Computed effective hole mass, band gap and formation energy of crystals that contain germanium

We report effective hole mass, band gap and formation energy of 9 crystals that contain germanium, all computed with r2SCAN+D3(BJ) using GPAW.

| crystal | structure | hole mass (mₑ) | band gap (eV) | formation energy (eV/atom) |
|---|---|---|---|---|
| Al2Ge4O11 | P-1 | 3.27 | 2.968 | -2.17 |
| Ge3Sb2O9 | P6_3/m | 1.52 | 3.599 | -1.65 |
| Al2GeSe | I-42d | 0.53 | 1.524 | -0.41 |
| GeSnSe2S2 | P1 | 0.57 | 1.896 | -0.40 |
| GeSeS | Pc | 0.55 | 1.863 | -0.38 |
| GeSn2Se6 | P-31m | 0.40 | 0.635 | -0.34 |
| SiGeBi2Te6 | P31m | 0.57 | 0.762 | -0.20 |
| GeSn2Pb3P6 | P31m | 0.44 | 0.803 | 0.03 |
| Ge2SnPb3P6 | P31m | 0.43 | 0.605 | 0.05 |

The effective hole mass is largest for Al2Ge4O11, at 3.27 mₑ, and smallest for GeSn2Se6, at 0.40 mₑ. Crystals with a larger band gap mostly have a larger effective hole mass as well. Al2GeSe and SiGeBi2Te6 run against this trend. The band gap of Al2GeSe is larger (1.524 eV against 0.762 eV), but its effective hole mass is smaller (0.53 mₑ against 0.57 mₑ). The 4 crystals that contain tin have a mean effective hole mass of 0.46 mₑ, against 1.29 mₑ for the rest.